Calculated mean nearest-neighbour distance and minimum direct gap for crystals of two elements

Listed here are 10 crystals of two elements with their mean nearest-neighbour distance and minimum direct gap. These are calculated values, obtained with r2SCAN in GPAW 26.7.0, not measurements. Unlike the other columns, the mean atomic mass was not calculated but simply taken from the formula.

```
crystal     structure  mean atomic mass (u)  mean nearest-neighbour distance (Å)  minimum direct gap (eV)
GeO2               Cc                    35                                1.749                    4.170
As2O3           P-3m1                    40                                2.088                    1.786
SiGe           P2_1/m                    50                                2.380                    0.870
CeO2         fluorite                    57                                2.357                    2.259
Mg3Sb2          P-3m1                    63                                2.876                    1.789
HfO2         P4_2/nmc                    70                                2.065                    5.285
MgTe        NiAs type                    76                                2.974                    2.757
Mg2Pb    antifluorite                    85                                2.956                    0.744
In3Ru        P4_2/mnm                   111                                2.667                    0.766
Cs3Sb        P6_3/mmc                   130                                3.898                    0.557
```

Broadly, the mean nearest-neighbour distance follows the mean atomic mass: a higher mean atomic mass mostly goes with a larger mean nearest-neighbour distance. HfO2 and SiGe show an exception. The mean atomic mass is higher for HfO2 (70 u, against 50 u for SiGe), yet the mean nearest-neighbour distance of HfO2 is smaller: 2.065 Å against 2.380 Å. The mean nearest-neighbour distance ranges from 1.749 Å for GeO2 to 3.898 Å for Cs3Sb.